The formation energy and mean nearest-neighbour distance of 15 crystals that contain tantalum were computed with PET-OMat-S. UPET was used for all runs, and the table shows the results.

\begin{tabular}{lrr}
\hline
crystal & formation energy (eV/atom) & mean nearest-neighbour distance (Å) \\
\hline
TiTaN2 (Imm2) & -1.39 & 2.192 \\
Zr3Ta2CN4 (Amm2) & -1.10 & 2.267 \\
Rb3TaSe4 (I-42m) & -1.07 & 2.797 \\
Ta3WN4 (P-6m2) & -0.97 & 2.219 \\
HfTa3C4 (P4/mmm) & -0.75 & 2.243 \\
Ta2WMoN4 (P-6m2) & -0.73 & 2.204 \\
Ta7NbC8 (C2/m) & -0.63 & 2.233 \\
TaPt3 (Cu3Au type) & -0.57 & 2.825 \\
TaNb3C4 (C2/m) & -0.56 & 2.237 \\
TiTa2VB4 (P2/m) & -0.53 & 2.223 \\
Ti2Ta2NiRu5 (P4mm) & -0.40 & 2.647 \\
Zr3Ta3NiGe2 (P-62m) & -0.32 & 2.693 \\
TaNi3 (Fm-3m) & -0.18 & 2.531 \\
Ta2NbCr3C6 (Pmmm) & -0.15 & 2.166 \\
Ti2Ta2Cu5Ag (P4mm) & 0.03 & 2.647 \\
\hline
\end{tabular}

Of all crystals in the table, Ti2Ta2Cu5Ag has the highest formation energy and TiTaN2 the lowest. The data give no clear trend between the mean nearest-neighbour distance and the formation energy.

With almost equal mean nearest-neighbour distances (2.192 Å and 2.204 Å), TiTaN2 and Ta2WMoN4 still differ clearly in formation energy: -1.39 eV/atom against -0.73 eV/atom. The mean formation energy is -1.05 eV/atom for the 4 crystals that contain nitrogen, and -0.47 eV/atom for the others.